### Ionisation energy, electron affinity and minimum direct gap of films with (110) faces

For 10 films with (110) faces we calculated the ionisation energy, electron affinity and minimum direct gap with revPBE, using SIESTA, and the results are collected in the following table. We took the crystal structures as relaxed beforehand with PBEsol.

| crystal | crystal structure | film | ionisation energy (eV) | electron affinity (eV) | minimum direct gap (eV) |
|---|---|---|---|---|---|
| ScN(110) | – | 10 Å, Sc at the surface | 2.81 | 2.4 | 0.805 |
| Sc4InN5(110) | C2/m | 12.1 Å | 3.41 | 2.4 | 0.974 |
| ScInN2(110) | P4/mmm | 9.1 Å | 3.56 | 3.3 | 0.660 |
| InSb(110) | zinc blende | 9.2 Å | 4.37 | 3.5 | 1.006 |
| InAs(110) | zinc blende | 12.9 Å | 4.71 | 3.9 | 0.792 |
| CdGeP2(110) | I-42d | 8.1 Å | 5.12 | 4.2 | 1.062 |
| GaP(110) | zinc blende | 3.8 Å | 5.42 | 3.5 | 2.188 |
| Lu2Si2O7(110) | C2/m | 5.3 Å | 6.10 | 2.3 | 3.820 |
| BN(110) | – | 8 Å, B at the surface | 6.45 | 4.0 | 3.069 |
| HfSiO4(110) | I4_1/amd | 11.6 Å | 7.64 | 2.9 | 4.706 |

The largest minimum direct gap belongs to HfSiO4(110) (4.706 eV). The smallest minimum direct gap belongs to ScInN2(110) (0.660 eV). Crystals with a higher ionisation energy mostly have a larger minimum direct gap as well. ScInN2(110) and ScN(110) go against this. Although ScInN2(110) has the higher ionisation energy of the two, 3.56 eV against 2.81 eV, its minimum direct gap is smaller, 0.660 eV against 0.805 eV. Among the crystals that contain indium, 4 in all, the mean minimum direct gap is 0.858 eV, while the remaining crystals average 2.608 eV.